# Crystals that contain indium: density and formation energy

This table holds calculated density and formation energy for 9 crystals that contain indium. The method was r2SCAN, and the program was the unnamed code.

```
crystal              density (g/cm³)  formation energy (eV/atom)
InBP2 (P-3m1)                   4.51                        0.31
InCu6Sn (Pmm2)                  8.54                        0.30
Ga2InBSb4 (P3m1)                5.66                        0.09
In2BAs3 (Imm2)                  5.65                       -0.11
Al2Ga2InSb5 (R3m)               5.02                       -0.23
Ti2InGe (P6_3/mmc)              6.06                       -0.29
Al2In2AsP3 (Cm)                 3.98                       -0.54
InCuSeS (Pm)                    5.26                       -0.60
Sc2In2As3N (I4/mmm)             5.86                       -0.68
```

Formation energy ranges from -0.68 eV/atom for Sc2In2As3N to 0.31 eV/atom for InBP2. The table shows no clear tendency connecting density with formation energy. Mean formation energy: 0.10 eV/atom for the 3 crystals that contain boron, -0.34 eV/atom for the others.

Calculations of this kind do not establish that all of these crystals can be made. Some exist only on paper.